Here are the calculated elastic constant C12 and mean nearest-neighbour distance of 7 crystals of space group I4/mmm. Method: rev-vdW-DF2, run in CP2K.

| crystal | C12 (GPa) | mean nearest-neighbour distance (Å) |
|---|---|---|
| LiCl | 11.25 | 2.4821 |
| HgCl | 18.26 | 2.4930 |
| Sr2ZnP2 | 27.36 | 2.5447 |
| Sn5Te4Se | 44.03 | 3.1494 |
| Cd5Te4Se | 44.87 | 2.9545 |
| Hg5Te4Se | 46.44 | 2.9699 |
| TaPt2 | 283.43 | 2.7460 |

The mean nearest-neighbour distance and the elastic constant C12 mostly go together: a larger mean nearest-neighbour distance usually means a higher elastic constant C12. The trend fails for Sn5Te4Se and TaPt2. Sn5Te4Se has the larger mean nearest-neighbour distance of the two, 3.1494 Å against 2.7460 Å. Still, its elastic constant C12 is lower, at 44.03 GPa against 283.43 GPa. Across the table, the elastic constant C12 ranges from 11.25 GPa for LiCl to 283.43 GPa for TaPt2.